For 19 crystals that contain sodium, the table gives band gap, minimum optical phonon frequency, shear modulus and bulk modulus. Everything in it was computed with PBEsol in VASP.

| crystal | structure | band gap (eV) | min. optical phonon at Γ (cm⁻¹) | shear modulus (GPa) | bulk modulus (GPa) |
|---|---|---|---|---|---|
| NaLaSi2O6 | P4/mmm | 3.21 | 156.1 | 138.6 | 227.3 |
| CsNaNb2O6 | P4/mmm | 1.39 | -256.3 | 108.5 | 185.6 |
| NaCoO2 | R-3m | 0.82 | 197.8 | 93.1 | 152.1 |
| NaLiAsPN4 | I-4 | 3.90 | 168.3 | 69.7 | 111.3 |
| NaTa3O8 | Pmmn | 3.12 | 51.7 | 25.8 | 68.1 |
| NaLi2F3 | Immm | 7.47 | -79.5 | 37.3 | 62.3 |
| NaCoF4 | Cmmm | 0.40 | 44.3 | 21.4 | 50.2 |
| NaLaS2 | R-3m | 2.45 | 114.9 | 24.8 | 41.7 |
| NaLi2As | Heusler | 1.05 | 154.5 | 26.9 | 35.9 |
| NaGaS2 | I-42d | 2.61 | 87.5 | 11.1 | 35.9 |
| Na2ZnSnSe3S | Cm | 0.23 | 65.0 | 10.9 | 33.9 |
| Na2GaH4ClO4 | P4/nmm | 4.12 | 70.3 | 16.4 | 33.1 |
| NaHg3 | Cu3Au type | 0.00 | 41.8 | 8.9 | 30.3 |
| NaO3F | P2_13 | 2.69 | 68.9 | 10.4 | 28.1 |
| NaAgCl2 | R3m | 1.94 | 23.7 | 2.8 | 26.1 |
| Na2CdSe2 | Ibam | 1.26 | 44.2 | 9.6 | 24.6 |
| Na3VSe4 | I-43m | 0.54 | 77.2 | 3.8 | 24.4 |
| CsNa3S2 | C2/m | 1.94 | 21.6 | 8.0 | 17.9 |
| KNa2 | P6_3/mmc | 0.00 | 44.7 | 3.1 | 6.0 |

As a rule, a higher shear modulus goes along with a higher bulk modulus in this table, though it doesn't hold for every pair. CsNa3S2 and NaAgCl2 go against it. The shear modulus of CsNa3S2 is higher than that of NaAgCl2 (8.0 GPa and 2.8 GPa), but the bulk modulus of CsNa3S2 is lower: 17.9 GPa compared with 26.1 GPa. As a rule, measured band gaps are larger than those calculated with PBEsol. Quick note on reading the table: a negative frequency there is really an imaginary one, and it means the structure is not stable in this form. One caveat: these calculations say nothing about whether every crystal here can be made, and some are purely hypothetical.